Computed change in volume per atom, distance to the site's neighbours and substitution energy for a set of germanium-doped crystals that contain silicon

For 17 germanium-doped crystals that contain silicon, the change in volume per atom, distance to the site's neighbours and substitution energy were calculated with MACE-MPA-0 in MACE, and the table gathers the results.

```
crystal     crystal structure                                                               defect  change in volume (%)  mean distance to neighbours (Å)  substitution energy (eV)
ZnSiN2                   P3m1                                           Ge-doped, cell of 36 atoms                  5.98                            2.268                       3.7
CaLi2SiO4               I-42m                                           Ge-doped, cell of 32 atoms                  1.81                            1.774                       3.5
Al2Ga2SiO8                 Cm                                           Ge-doped, cell of 26 atoms                  1.61                            1.967                       4.4
Zn2SiSnO6              P2_1/c                                           Ge-doped, cell of 40 atoms                  1.50                            1.910                       2.8
Fe5SiB2                I4/mcm                                           Ge-doped, cell of 32 atoms                  1.29                            2.424                       1.0
TiNiSi4                  R-3m                                           Ge-doped, cell of 24 atoms                  1.14                            2.552                       0.3
LaTaSi2O8               I-4m2                                           Ge-doped, cell of 36 atoms                  1.13                            1.787                       3.2
MgAl2InSi2             Pmn2_1                                           Ge-doped, cell of 24 atoms                  0.79                            2.859                      -0.2
PdPtSi2                  P4mm                                           Ge-doped, cell of 32 atoms                  0.77                            2.578                       0.4
NbSi2                  I4/mmm                                           Ge-doped, cell of 27 atoms                  0.76                            2.720                       0.3
ThTc2Si2               I4/mmm  Ge-doped, +1.6% biaxial strain in the (001) plane, cell of 25 atoms                  0.74                            2.518                       0.6
RuSi                    P2_13                                           Ge-doped, cell of 32 atoms                  0.73                            2.746                       0.8
TiTaNbSi6                  P2                                           Ge-doped, cell of 36 atoms                  0.51                            2.712                       0.5
ZrTiSi4                  Amm2                                           Ge-doped, cell of 30 atoms                  0.49                            2.784                       0.2
TaNbWSi6                   P2                                           Ge-doped, cell of 36 atoms                  0.48                            2.838                       0.6
ThSiS                  I4/mmm                                           Ge-doped, cell of 30 atoms                  0.36                            2.940                      -0.2
AlCo2Si2                P-3m1                                           Ge-doped, cell of 45 atoms                 -0.08                            2.368                       1.0
```

In most rows, substitution energy and distance to the site's neighbours pull in opposite directions: a higher substitution energy usually comes with a smaller distance to the site's neighbours. The rule does not hold for every pair. Ge-doped RuSi has a higher substitution energy than Ge-doped TiNiSi4 (0.8 eV against 0.3 eV), yet a larger distance to the site's neighbours (2.746 Å against 2.552 Å). Ge-doped TaNbWSi6 and Ge-doped NbSi2 also go against the trend: Ge-doped TaNbWSi6 has the higher substitution energy, 0.6 eV against 0.3 eV, yet its distance to the site's neighbours is larger than that of Ge-doped NbSi2, 2.838 Å against 2.720 Å. At the top stands Ge-doped ThSiS, whose distance to the site's neighbours of 2.940 Å is the largest in the table. At the other end lies Ge-doped CaLi2SiO4, at 1.774 Å. The defect energies are for neutral defects, with atoms exchanged with the pure elements.